This section collects the substitution energy and distance to the site's neighbours of 7 selenium-doped crystals. Every value was obtained from LDA calculations carried out in Quantum ESPRESSO 7.5.

| crystal | crystal structure | defect | substitution energy (eV) | mean distance to neighbours (Å) |
|---|---|---|---|---|
| Al2AsP | P-4m2 | Se-doped, cell of 32 atoms | 0.2 | 2.5152 |
| ZnS | P6_3mc | Se-doped, cell of 32 atoms | 0.6 | 2.3782 |
| Nb4CN3 | Cmm2 | Se-doped, cell of 32 atoms | 1.8 | 2.3851 |
| WMoB4 | R3m | Se-doped, cell of 24 atoms | 3.8 | 2.1212 |
| ZrHfCN | P3m1 | Se-doped, cell of 36 atoms | 4.0 | 2.4801 |
| BaCaCl2F2 | P4mm | Se-doped, cell of 24 atoms | 6.4 | 3.1163 |
| YB4 | P4/mbm | Se-doped, cell of 40 atoms | 7.2 | 2.0527 |

The two ends of the range in substitution energy are marked by Se-doped YB4, with 7.2 eV, and by Se-doped Al2AsP, with 0.2 eV. The substitution energy and the distance to the site's neighbours do not appear to be related in any consistent way for these crystals.